## Calculated band gaps of crystals that contain oxygen

The table below collects the calculated band gaps of 10 crystals that contain oxygen, obtained with PBEsol in CP2K 2026.2. The crystal structures had been relaxed with LDA before these calculations. As for the mean atomic mass, it follows from the formula and involves no calculation. Whether every one of these crystals can be made is not something these calculations reveal, and some exist only on paper.

```
crystal             mean atomic mass (u)  band gap (eV)
Sr2TiSnO6 (P4/mmm)                 43.78          3.007
InAuO (Cmme)                      109.26          0.000
ZrTiO4 (Pmmn)                      33.85          2.282
InCuO (Cmme)                       64.79          0.000
Cu2SeO (P3m1)                      55.52          0.000
BaVCdO4 (I4mm)                     52.10          0.000
BaSrTi2O6 (P4/mmm)                 41.67          1.776
ScNbO4 (P-4m2)                     33.64          1.762
WMoO6 (P6/mmm)                     46.97          0.200
ZrNbGe2O6 (P4/mmm)                 42.54          0.000
```

In general, a higher mean atomic mass goes with a smaller band gap, though not in every case. An exception appears with Sr2TiSnO6 and ScNbO4. Although Sr2TiSnO6 has the higher mean atomic mass (43.78 u against 33.64 u), its band gap of 3.007 eV is larger than the 1.762 eV of ScNbO4. Splitting the table, the 3 crystals that contain titanium average 2.355 eV in band gap, and the rest 0.280 eV.